**Computed densities of states near the Fermi level for crystals that contain iridium**

For this table we took 7 crystals that contain iridium and ran HISS calculations in the unnamed code to get their densities of states near the Fermi level. All the crystal structures had been relaxed beforehand with r2SCAN, and those were the structures the calculations used. The mean atomic mass column came from the formulas, not from the calculations.

| crystal | structure | mean atomic mass (u) | DOS within 0.2 eV of the Fermi level (states/eV per atom) |
|---|---|---|---|
| NbIr | P4/mmm | 143 | 0.64 |
| IrRu | WC type | 147 | 0.63 |
| IrRuWMo | Pmmm | 143 | 0.52 |
| Ir2W | Cmcm | 189 | 0.39 |
| PtIrWMo | Pmmm | 167 | 0.36 |
| RhIrWMo | Pmmm | 144 | 0.33 |
| AlIrWMo | Pmmm | 125 | 0.25 |

Of all the crystals, NbIr had the highest density of states near the Fermi level, 0.64 states/eV per atom, and AlIrWMo had the lowest density of states near the Fermi level, 0.25 states/eV per atom. The mean atomic masses and densities of states near the Fermi level in the table did not line up in any clear way. IrRuWMo and RhIrWMo had nearly the same mean atomic mass, 143 u and 144 u, but clearly different densities of states near the Fermi level, 0.52 states/eV per atom and 0.33 states/eV per atom. We grouped together the 4 crystals that contain molybdenum. Their density of states near the Fermi level averaged 0.36 states/eV per atom, while the other crystals averaged 0.55 states/eV per atom.

These calculations could not show whether every one of these crystals can actually be made. Some exist only on paper.